Surface energy and mean nearest-neighbour distance of films with (001) faces

This table holds calculated surface energy and mean nearest-neighbour distance for 13 films with (001) faces. The method is PET-OMat-S, and the program is UPET.

```
crystal        crystal structure    film  surface energy (J/m²)  mean nearest-neighbour distance (Å)
Ta4N5(001)                  I4/m   4.3 Å                  1.227                                2.121
TaC(001)               rock salt   4.5 Å                  1.419                                2.178
NiSi(001)                   Pnma   8.5 Å                  1.811                                2.279
RbBSe3(001)               P2_1/c   8.9 Å                  0.159                                2.324
Co3Ni2(001)                 C2/m   3.9 Å                  2.608                                2.370
TiNiSi(001)                 Pnma  10.4 Å                  2.394                                2.388
CoCu2(001)                I4/mmm  11.0 Å                  1.592                                2.488
VNi2(001)                   Immm  18.8 Å                  2.518                                2.505
Zr2Si3Ge(001)               C2/m   7.4 Å                  1.372                                2.580
LaS(001)               rock salt   8.7 Å                  0.493                                2.869
ScSb(001)              rock salt   8.8 Å                  0.521                                2.898
Hf2Au(001)                I4/mmm  17.6 Å                  2.341                                2.944
NaHg(001)                   Cmcm   5.3 Å                  0.238                                3.158
```

The surface energy ranges from 0.159 J/m² for RbBSe3(001) up to 2.608 J/m² for Co3Ni2(001). Knowing the mean nearest-neighbour distance of a crystal in this table tells us little about its surface energy. Split the table: 4 crystals contain nickel. Their mean surface energy is 2.333 J/m², against 1.040 J/m² for the rest.